Entries: 13 crystals of space group P3m1 that contain lead. For each, longitudinal speed of sound and Debye temperature as calculated with MACE-MPA-0 (MACE 0.3.16).

```
crystal     longitudinal speed of sound (km/s)  elastic Debye temperature (K)
Ge3Sn2Pb3                                  2.4                           92.5
Ge3Sn5Pb4                                  2.6                          109.2
PtSnPbC                                    2.9                          153.9
Ge7Sn2Pb3                                  3.1                          156.7
SnPb2SeS2                                  3.2                          186.6
GeSnPbC                                    3.3                          156.7
MgSnPbTe3                                  3.3                          190.5
MgSnPbSe3                                  3.6                          212.2
Ta4SnPbC4                                  3.7                          191.7
Ge5Pb                                      3.9                          228.4
MgSnPbS3                                   4.1                          252.6
Ge7Pb                                      4.1                          252.6
Hf2SnPb3O9                                 4.8                          356.1
```

In most rows a higher Debye temperature goes with a higher longitudinal speed of sound. SnPb2SeS2 and GeSnPbC go against the trend. Debye temperature: 186.6 K and 156.7 K. Longitudinal speed of sound: 3.2 km/s and 3.3 km/s, so the longitudinal speed of sound of SnPb2SeS2 is lower. Hf2SnPb3O9 has the highest longitudinal speed of sound in the table, 4.8 km/s. Ge3Sn2Pb3 has the lowest, 2.4 km/s.